### Volume per atom and formation energy across crystals that contain oxygen

The table below lists the volume per atom and formation energy of 19 crystals that contain oxygen, calculated with SevenNet-l3i5 in SevenNet 0.13.0.

| crystal | structure | volume per atom (Å³) | formation energy (eV/atom) |
|---|---|---|---|
| Sc2CO | P-6m2 | 14.2 | -1.80 |
| Li4Al3GaO8 | P1 | 10.6 | -2.57 |
| RbNb4O5F | P4/mmm | 13.9 | -2.25 |
| CdTiO3 | Pnma | 11.4 | -2.23 |
| Ta3SbO10 | P4mm | 19.1 | -2.32 |
| MgSc2O4 | I4/mmm | 11.3 | -2.84 |
| TiTaGe2O6 | Fm-3m | 12.4 | -1.95 |
| CaZrNbPbO6 | F-43m | 14.1 | -2.50 |
| SrCaTi2O6 | Fm-3m | 12.0 | -3.11 |
| Gd2O3 | C2/m | 14.8 | -3.45 |
| Mg8ZnCdO10 | R-3m | 10.1 | -2.38 |
| Na6SiO | P-6m2 | 22.5 | -0.19 |
| SiCO4 | P4/nbm | 7.2 | -0.85 |
| AlCuO2 | R3m | 11.7 | -1.62 |
| YSc2AlO6 | P-6m2 | 12.6 | -3.20 |
| MgHfTa2O8 | C2 | 11.3 | -2.97 |
| Zn2CdO3 | C2 | 13.8 | -1.28 |
| ZrNbPb2O6 | Pmm2 | 14.6 | -2.16 |
| NaNbO3 | P4mm | 13.1 | -2.40 |

In the table, Na6SiO has the largest volume per atom and SiCO4 the smallest, with values of 22.5 Å³ and 7.2 Å³ respectively. The volume per atom does not appear to follow the formation energy in any clear way across this table.